## Films with (100) faces that contain oxygen: surface energy, band gap and electron affinity

For 11 films with (100) faces that contain oxygen the table gives surface energy, band gap and electron affinity, each value calculated at the PBE level with Quantum ESPRESSO 7.5.

\begin{tabular}{lrrrrr}
\hline
crystal & crystal structure & film & surface energy (J/m²) & band gap (eV) & electron affinity (eV) \\
\hline
TiSiO4(100) & Pmn2\_1 & 4.2 Å & 1.71 & 0.54 & 6.1 \\
AlGaWO6(100) & P-42\_1m & 6.9 Å & 0.99 & 2.02 & 5.7 \\
KClO3(100) & Pnma & 13.8 Å & 0.07 & 5.35 & 1.2 \\
NaTaO3(100) & Cmcm & 10.8 Å & 0.30 & 3.52 & 3.5 \\
HfSnO4(100) & P-42\_1m & 9.7 Å & 1.17 & 2.39 & 5.4 \\
Al2CO(100) & Ima2 & 7.9 Å & 1.50 & 0.33 & 4.5 \\
SiGeO4(100) & C2 & 4.2 Å & 0.48 & 4.12 & 4.0 \\
TaVO5(100) & Pmn2\_1 & 3.8 Å & 0.45 & 2.23 & 4.7 \\
SnSiO4(100) & P2\_1 & 9.3 Å & 0.35 & 2.51 & 5.6 \\
HfGeO4(100) & Cmmm & 16.5 Å & 0.85 & 0.95 & 6.8 \\
Ga2O3(100) & C2/m & 12.1 Å & 0.47 & 2.04 & 5.0 \\
\hline
\end{tabular}

Looking across the table, a higher surface energy tends to come with a smaller band gap. The tendency does not hold for every pair. HfSnO4(100) has the higher surface energy (1.17 J/m² against 0.85 J/m² for HfGeO4(100)), yet its band gap of 2.39 eV is larger than that of HfGeO4(100), at 0.95 eV. We see the same kind of exception again with SiGeO4(100) and TaVO5(100). Here SiGeO4(100) has the higher surface energy, 0.48 J/m² against 0.45 J/m² for TaVO5(100), so you might expect its band gap to follow, but the band gap of SiGeO4(100) is larger, at 4.12 eV compared with 2.23 eV. Of all the crystals here, the surface energy is highest for TiSiO4(100) (1.71 J/m²) and lowest for KClO3(100) (0.07 J/m²).